Computed density, mean nearest-neighbour distance and bulk modulus for crystals of space group Im-3m

Using GPAW, PBEsol calculations were carried out for 7 crystals of space group Im-3m. The table holds their calculated density, mean nearest-neighbour distance and bulk modulus. No calculation was needed for the mean atomic mass, which followed from the formula.

| crystal | density (g/cm³) | mean atomic mass (u) | mean nearest-neighbour distance (Å) | bulk modulus (GPa) |
|---|---|---|---|---|
| Y4CdHg3 | 8.968 | 134 | 3.18 | 72 |
| In4Pt | 8.869 | 131 | 2.71 | 74 |
| Al4Co3Os | 8.217 | 59 | 2.50 | 208 |
| Sc4AgRh3 | 7.313 | 75 | 2.80 | 137 |
| TeSe3 | 6.352 | 91 | 2.88 | 76 |
| Na5Li3 | 0.931 | 17 | 3.40 | 9 |
| NaLi7 | 0.665 | 9 | 3.07 | 13 |

The largest mean nearest-neighbour distance in the table belonged to Na5Li3 (3.40 Å), the smallest to Al4Co3Os (2.50 Å). Where the bulk modulus was higher, the mean nearest-neighbour distance was usually smaller. Y4CdHg3 (bulk modulus 72 GPa, mean nearest-neighbour distance 3.18 Å) and NaLi7 (bulk modulus 13 GPa, mean nearest-neighbour distance 3.07 Å) did not fit: the crystal with the higher bulk modulus had the larger mean nearest-neighbour distance.